Computed mean nearest-neighbour distance and surface energy for films with (11-20) faces

In a series of UPET calculations with PET-OMAD-S, the mean nearest-neighbour distance and surface energy were determined for 15 films with (11-20) faces, and the table summarizes the outcome.

\begin{tabular}{lrrrr}
\hline
crystal & crystal structure & film & mean nearest-neighbour distance (Å) & surface energy (J/m²) \\
\hline
GaAlP2(11-20) & R3m & 11.7 Å & 2.338 & 0.950 \\
RhRu(11-20) & R-3m & 8.0 Å & 2.549 & 2.868 \\
CuAuSn2(11-20) & P-3m1 & 8.6 Å & 2.637 & 0.859 \\
AlGa3SbAs3(11-20) & P3m1 & 6.2 Å & 2.459 & 0.573 \\
HfB2(11-20) & P6/mmm & 9.4 Å & 2.003 & 3.429 \\
ZnCdTeSe(11-20) & R3m & 10.9 Å & 2.507 & 0.321 \\
ZnSiSb2(11-20) & R3m & 8.5 Å & 2.557 & 0.495 \\
MgCdAsCl(11-20) & P3m1 & 4.4 Å & 2.469 & 0.241 \\
Al2CS(11-20) & R-3m & 6.4 Å & 2.082 & 1.635 \\
HfWCN(11-20) & P3m1 & 7.4 Å & 2.102 & 2.895 \\
Zr(11-20) & hcp & 9.7 Å & 3.038 & 1.785 \\
Ba2ScTaS6(11-20) & R-3 & 10.6 Å & 2.515 & 0.528 \\
Zn2PI(11-20) & P3m1 & 4.0 Å & 2.341 & 0.277 \\
CdGeAsP(11-20) & R3m & 8.2 Å & 2.363 & 0.471 \\
CdSiCS(11-20) & P3m1 & 10.0 Å & 2.039 & 0.406 \\
\hline
\end{tabular}

In the present set, the surface energy varies without any clear dependence on the mean nearest-neighbour distance. Although the mean nearest-neighbour distance is almost identical for HfB2(11-20) (2.003 Å) and CdSiCS(11-20) (2.039 Å), their surface energy differs markedly, at 3.429 J/m² against 0.406 J/m².